Maximum zone-centre phonon frequency without LO shift, mean nearest-neighbour distance and transverse speed of sound for crystals that contain antimony

This table holds maximum zone-centre phonon frequency without LO shift, mean nearest-neighbour distance and transverse speed of sound of 19 crystals that contain antimony, all worked out by calculation in UPET 0.3.1 with PET-OMat-S.

| crystal | structure | max. phonon at Γ, no LO shift (cm⁻¹) | mean nearest-neighbour distance (Å) | transverse speed of sound (km/s) |
|---|---|---|---|---|
| Ga2InAuSb4 | Pmm2 | 203 | 2.71 | 1.427 |
| Cu3Sn2Sb2 | Cm | 165 | 2.70 | 1.446 |
| Cd4Sb6ICl | C2 | 176 | 2.81 | 1.452 |
| CdSb2 | Pna2_1 | 168 | 2.85 | 1.647 |
| LiCdSb | P6_3mc | 219 | 2.89 | 1.651 |
| LaPtSb | half-Heusler | 147 | 2.97 | 1.813 |
| Mg6AuSb | Amm2 | 278 | 2.89 | 1.844 |
| In6Sb5P | P-4m2 | 254 | 2.81 | 1.905 |
| GaInSb2 | P3m1 | 190 | 2.75 | 1.983 |
| In2SbAs | Pmn2_1 | 198 | 2.73 | 2.025 |
| AlNi2Sb | Pmm2 | 312 | 2.47 | 2.026 |
| AlGaIn2Sb4 | Pm | 285 | 2.73 | 2.082 |
| Al2In4Sb3As3 | Cm | 311 | 2.66 | 2.122 |
| MnSb4 | C2/m | 250 | 2.60 | 2.133 |
| AlGa6Sb4As3 | R3m | 349 | 2.56 | 2.457 |
| Al5GaSb3As3 | P3m1 | 358 | 2.55 | 2.797 |
| Al5Sb3As2 | R3m | 356 | 2.58 | 2.816 |
| Ta3SbN4O4 | Cm | 939 | 1.95 | 3.025 |
| Al3Ga3Sb2N4 | Cm | 627 | 2.08 | 3.242 |

On the whole, the maximum zone-centre phonon frequency without LO shift is higher where the transverse speed of sound is higher. LaPtSb goes against this. Its transverse speed of sound is higher than that of Ga2InAuSb4 (1.813 km/s against 1.427 km/s), yet its maximum zone-centre phonon frequency without LO shift is lower (147 cm⁻¹ against 203 cm⁻¹). At the top of the range in transverse speed of sound stands Al3Ga3Sb2N4, with 3.242 km/s. At the bottom stands Ga2InAuSb4, with 1.427 km/s.